Computed values of net spin moment per atom, degree of spin polarisation near the Fermi level and density of states near the Fermi level for crystals that contain chromium

Quantum ESPRESSO 7.5 calculations at the r2SCAN level were carried out for 8 crystals that contain chromium, and the resulting net spin moment per atom, degree of spin polarisation near the Fermi level and density of states near the Fermi level are tabulated below. The calculations were performed on structures previously relaxed at the PBEsol level. The column of mean atomic masses is taken from the formulas and does not stem from the calculations.

```
crystal,structure,mean atomic mass (u),net moment per atom (μB),degree of spin polarisation (%),DOS within 0.2 eV of the Fermi level (states/eV per atom)
TaNbCrN3,P3m1,61,0.4,12.7,0.37
LaCrSi,P4/nmm,73,0.9,10.1,0.41
TaCrN2,P4/mmm,65,0.7,23.0,0.36
CrP,P6_3/mmc,41,1.4,58.8,0.39
CrFeB2,Pmc2_1,32,1.0,22.8,0.32
CrP,zinc blende,41,1.5,92.4,0.35
CrP,rock salt,41,1.5,70.3,0.34
CsCrCl3,P6_3/mmc,58,0.8,100.0,0.52
```

The mean net spin moment per atom amounts to 1.5 μB among the 3 crystals that contain phosphorus and to 0.8 μB among the rest. The mean atomic mass is mostly lower where the net spin moment per atom is larger. Against this trend, the mean atomic mass of LaCrSi (73 u) is higher than that of TaNbCrN3 (61 u), even though the net spin moment per atom of LaCrSi (0.9 μB) is larger than that of TaNbCrN3 (0.4 μB).